Listed here are 8 crystals that contain oxygen together with their minimum direct gaps. The values come from DD-r2SCANH calculations run in VASP 6.6.1. These calculations start from structures that had already been relaxed with r2SCAN. The column for mean atomic mass needs no calculation, since the formula determines it.

```
crystal           structure  mean atomic mass (u)  minimum direct gap (eV)
ZrHfO4                   Pc                 55.62                      6.2
Ta2O5                  Pmmn                 63.13                      5.2
YVO4                 I4_1/a                 33.97                      5.1
TaAgO3     cubic perovskite                 67.36                      4.0
ZrSnPb2O6            P4/mmm                 72.03                      3.9
ScAuO2             P6_3/mmc                 68.48                      3.4
Bi2TeO6                Cmce                 71.28                      3.2
Ba6GeO8               Fm-3m                 68.31                      2.9
```

In most cases, a crystal whose minimum direct gap is larger has a lower mean atomic mass. One exception is ZrSnPb2O6. Its minimum direct gap of 3.9 eV is larger than the 2.9 eV of Ba6GeO8, but its mean atomic mass, 72.03 u, is higher than that of Ba6GeO8, 68.31 u. Of all entries, Ba6GeO8 shows the smallest minimum direct gap, 2.9 eV, while ZrHfO4 shows the largest, 6.2 eV. Compare Ta2O5 (minimum direct gap 5.2 eV, mean atomic mass 63.13 u) with YVO4 (minimum direct gap 5.1 eV, mean atomic mass 33.97 u): the first property is nearly equal, the second is not.